Table of transverse speed of sound and mean nearest-neighbour distance for crystals that contain aluminium

Below are 7 crystals that contain aluminium with their transverse speed of sound and mean nearest-neighbour distance. All values were calculated with PBE using Quantum ESPRESSO 7.5.

| crystal | transverse speed of sound (km/s) | mean nearest-neighbour distance (Å) |
|---|---|---|
| ScAl3 (Cu3Au type) | 4.77 | 2.902 |
| Al4RhIr3 (Im-3m) | 2.92 | 2.609 |
| Al2Cu (antifluorite) | 3.68 | 2.502 |
| AlGaIn2N4 (Pm) | 3.51 | 1.995 |
| AlInCu2O4 (C2/m) | 3.09 | 1.909 |
| AlGaCu2O4 (C2/m) | 3.51 | 1.897 |
| Mg4Al6SO12 (I-43m) | 4.08 | 1.847 |

There is no clear connection between the mean nearest-neighbour distance and the transverse speed of sound for these crystals. The largest mean nearest-neighbour distance in the table belongs to ScAl3, at 2.902 Å, and the smallest mean nearest-neighbour distance belongs to Mg4Al6SO12, at 1.847 Å.